What follows is a table of density, minimum direct gap and volume per atom for 13 crystals that contain selenium, computed with HSE06+D3(BJ) in the unnamed code. Mean atomic masses are taken from the formulas rather than calculated.

| crystal | density (g/cm³) | minimum direct gap (eV) | mean atomic mass (u) | volume per atom (Å³) |
|---|---|---|---|---|
| Ga4Te3Se (Pm) | 5.592 | 1.04 | 93 | 27.5 |
| H3Se2C4NO (P-1) | 2.768 | 1.39 | 22 | 13.0 |
| Sn3SeS5 (R3) | 4.934 | 2.22 | 66 | 22.3 |
| H6Se4C13 (P-1) | 2.581 | 2.48 | 21 | 13.4 |
| La2SeCl2F2 (R-3m) | 5.082 | 3.67 | 67 | 21.7 |
| Hf3SeS5 (R3) | 6.587 | 2.22 | 86 | 21.7 |
| GaSe (C2/m) | 5.240 | 2.10 | 74 | 23.6 |
| PdSe2 (Fd-3m) | 6.787 | 0.94 | 88 | 21.6 |
| GaInSeS2 (Cmc2_1) | 4.853 | 2.62 | 66 | 22.4 |
| PH2SeC8F3 (P-1) | 2.297 | 2.17 | 18 | 12.8 |
| SeO2 (Aea2) | 3.805 | 3.58 | 37 | 16.1 |
| H3SeC4 (P2_1/c) | 2.258 | 3.30 | 16 | 12.0 |
| Zn2SiGeSe6 (R3) | 5.665 | 1.14 | 71 | 20.7 |

The largest volume per atom in the table belongs to Ga4Te3Se at 27.5 Å³, and the smallest to H3SeC4 at 12.0 Å³. By and large, the mean atomic mass is higher for crystals whose volume per atom is larger. Compare GaInSeS2 with PdSe2: GaInSeS2 has the larger volume per atom, 22.4 Å³ against 21.6 Å³, while its mean atomic mass of 66 u is lower than the 88 u of PdSe2.